# Volume per atom and density of crystals of the CdI2 type

The volume per atom and density of 11 crystals of the CdI2 type were calculated with PBE. The program was VASP 6.6.1. The results are in the table. Note the mean atomic mass column. It is taken from the formula, not from the calculations.

| crystal | volume per atom (Å³) | mean atomic mass (u) | density (g/cm³) |
|---|---|---|---|
| CrO2 | 12.18 | 28.00 | 3.8 |
| Li2Ru | 14.47 | 38.32 | 4.4 |
| MoN2 | 13.60 | 41.32 | 5.0 |
| Ca2Se | 33.20 | 53.04 | 2.7 |
| Ge2N | 15.41 | 53.09 | 5.7 |
| Si2Sn | 20.57 | 58.29 | 4.7 |
| PbF2 | 20.65 | 81.73 | 6.6 |
| KI2 | 46.81 | 97.63 | 3.5 |
| TlRh2 | 17.24 | 136.73 | 13.2 |
| TiW2 | 16.15 | 138.52 | 14.2 |
| Cs2Au | 72.21 | 154.26 | 3.5 |

As a rule, the volume per atom is larger in the crystals whose mean atomic mass is higher. The rule is not strict. The trend has exceptions. One is TiW2. Its mean atomic mass is 138.52 u, above the 53.04 u of Ca2Se. But its volume per atom, 16.15 Å³, is smaller than the 33.20 Å³ of Ca2Se. Compare TlRh2 and PbF2 as well. The mean atomic mass is 136.73 u for TlRh2 and 81.73 u for PbF2. The higher mean atomic mass thus belongs to TlRh2. Even so, the volume per atom of TlRh2 (17.24 Å³) is smaller than that of PbF2 (20.65 Å³). Cs2Au has the largest volume per atom in the table, 72.21 Å³. The smallest volume per atom belongs to CrO2, with 12.18 Å³.